For each of 9 crystals of three elements, we calculated the volume per atom and density with PBEsol, using GPAW.

| crystal | structure | volume per atom (Å³) | density (g/cm³) |
|---|---|---|---|
| LaWAs3 | R-3c | 22.22 | 8.183 |
| Ti2AgPd | Pmm2 | 15.64 | 8.229 |
| Nb2CuAg | P4mm | 16.14 | 9.188 |
| BiSbTe | P3m1 | 32.23 | 7.871 |
| LiGaS2 | R3m | 19.98 | 2.926 |
| LuYF6 | Fm-3m | 19.77 | 3.966 |
| Pt4Bi5P3 | R3 | 21.30 | 12.462 |
| Co2NiSi3 | P4/mmm | 10.65 | 6.779 |
| Ir3Te2Se4 | Cm | 20.41 | 10.377 |

At the two ends of the volume per atom range stand BiSbTe, at the top with 32.23 Å³, and Co2NiSi3, at the bottom with 10.65 Å³. Set against the volume per atom, the density of these crystals shows no evident trend. The density of a crystal is its mean atomic mass divided by its volume per atom. With the mass in u and the volume in Å³, multiplying by 1.6605 gives the density in g/cm³.